Using rev-vdW-DF2 as implemented in VASP 6.6.1, we computed the mean nearest-neighbour distance and energy above the bulk of 15 sheets that contain silicon. The table below summarizes these values.

| crystal | form | mean nearest-neighbour distance (Å) | energy above the bulk (J/m²) |
|---|---|---|---|
| Zn3SiSe | 2 layers | 2.47 | 0.381 |
| SiPbSbAs | 2 layers | 2.53 | 0.213 |
| CaSiTe3 | single layer | 2.91 | 0.364 |
| SiGe2 | 2 layers | 2.71 | 0.786 |
| GeSiO3 | single layer | 1.83 | 0.215 |
| CdSiTe2Se | single layer | 2.78 | 0.330 |
| SiC | 4 layers | 1.79 | 0.474 |
| CrSiTe3 | single layer | 2.54 | 0.318 |
| Si3C5 | single layer | 1.59 | 0.444 |
| SiGeSn3C3 | single layer | 2.04 | 0.569 |
| Si4SnPbC4 | single layer | 2.03 | 0.516 |
| ScSiTe3 | 2 layers | 2.57 | 0.302 |
| ZrSiTe | single layer | 2.78 | 0.481 |
| ZnSiTe3 | 3 layers | 2.74 | 0.411 |
| SiSnPbC | 2 layers | 2.21 | 0.332 |

Of all the entries, CaSiTe3 reaches the largest mean nearest-neighbour distance, 2.91 Å, whereas Si3C5 shows the smallest, 1.59 Å. The mean nearest-neighbour distance does not follow the energy above the bulk in any evident way across this set. CdSiTe2Se and SiSnPbC have nearly the same energy above the bulk (0.330 J/m² and 0.332 J/m²), but their mean nearest-neighbour distance differs clearly, at 2.78 Å and 2.21 Å.